Unnamed-code calculations at the PBEsol level gave the band gap and density of the 19 crystals that contain oxygen listed here.

| crystal | structure | band gap (eV) | density (g/cm³) |
|---|---|---|---|
| Ba4ZrHf2TiO12 | I4/mmm | 2.42 | 7.4 |
| Nb6Si2CO3 | C2 | 0.00 | 7.3 |
| V2BiSbO8 | P422 | 0.80 | 6.4 |
| ZnCd2O3 | P-3m1 | 0.00 | 7.9 |
| ZnCdC2O6 | R-3 | 3.28 | 4.8 |
| Ge3SnO8 | Immm | 1.20 | 6.4 |
| Zr4GeO10 | R-3m | 2.30 | 6.3 |
| KSbO3 | R-3 | 2.87 | 4.5 |
| HfTiO4 | Cmmm | 2.16 | 7.1 |
| MgCo3O4 | P3m1 | 0.00 | 4.9 |
| Zn3CdSO3 | Pm | 0.19 | 5.5 |
| Ta3NbGa4O16 | I-42m | 2.12 | 6.7 |
| Lu3YO6 | Cm | 3.99 | 9.3 |
| Zr3SiO8 | Pmmm | 1.43 | 5.9 |
| ZrSi3O8 | Cmmm | 2.87 | 4.6 |
| MgIn2SnO6 | P-6m2 | 0.00 | 6.2 |
| LaScAl2O6 | P-3m1 | 3.55 | 4.7 |
| In2Ge3O6 | I4/mmm | 0.76 | 5.8 |
| Zn2GeO3 | P6_3mc | 0.77 | 5.3 |

Knowing the density of a crystal in this table says little about its band gap. The density is highest for Lu3YO6 (9.3 g/cm³) and lowest for KSbO3 (4.5 g/cm³). Measured band gaps are usually larger than those from PBEsol.